The following table holds calculated lattice parameter a, density and formation energy for 7 crystals of space group P2_1/m that contain tellurium. The calculations used PBE and were run in VASP. Only the mean atomic mass comes from the formula. It is not an outcome of the calculations.

```
crystal,a (Å),density (g/cm³),mean atomic mass (u),formation energy (eV/atom)
LaAsTe3,6.0364,6.35,119.3,-0.7272
LaSbTe3,6.1451,6.37,128.7,-0.7385
Sn2PbTe2Se,7.7615,6.75,129.8,-0.3729
Al6Te7,9.5358,4.97,81.2,-0.2644
LaPTe3,5.9816,6.09,110.5,-0.7087
Sn3Te2,8.7695,6.09,122.3,-0.0814
Fe2TeO,6.1425,6.06,63.8,-0.4134
```

With 6.75 g/cm³, Sn2PbTe2Se has the highest density of all, while the density of Al6Te7, 4.97 g/cm³, is the lowest in the table. As a tendency, the mean atomic mass is higher in those crystals whose density is higher. The tendency does not hold for LaAsTe3 and Sn3Te2. Although LaAsTe3 has a higher density (6.35 g/cm³, compared with 6.09 g/cm³), its mean atomic mass is lower: 119.3 u against 122.3 u. In Sn3Te2 the atoms weigh more on average than in LaAsTe3, yet Sn3Te2 is less dense. The reason is the larger volume per atom, 33.34 Å³ as against 31.21 Å³. The series LaPTe3 6.09 g/cm³, LaAsTe3 6.35 g/cm³, LaSbTe3 6.37 g/cm³ replaces one element by the next one down its group, and each replacement raises the density.